## Table of maximum atomic spin moment and volume per atom: crystals of three elements

The maximum atomic spin moment and volume per atom of 7 crystals of three elements were computed in VASP 6.6.1 at the PBE+U level and are listed here. Of the quantities shown, the mean atomic mass is the one set by the formula alone.

```
crystal   structure  max. spin moment of an atom (μB)  volume per atom (Å³)  mean atomic mass (u)
V7FeO12          Cm                              3.75                 10.82                 30.22
Co5SbO8        R-3m                              2.70                 11.24                 38.89
BaCo2O3        Cmmm                              2.56                 15.92                 50.53
GdMg3Ni8        R3m                              6.92                 13.79                 58.31
Mn2Pb3O7     I4/mmm                              3.44                 13.15                 70.29
Eu2ZnP2      Cmc2_1                              6.73                 24.62                 86.25
Eu8Al3Co     P6_3mc                              6.83                 32.66                112.96
```

Where the mean atomic mass is higher, the volume per atom is usually larger too. Compare Mn2Pb3O7 with BaCo2O3: the mean atomic mass is 70.29 u against 50.53 u, while the volume per atom is 13.15 Å³ against 15.92 Å³, so Mn2Pb3O7 has the smaller volume per atom despite the higher mean atomic mass. For the rest of the table the mean volume per atom is 23.69 Å³, compared with 12.78 Å³ for the 4 crystals that contain oxygen.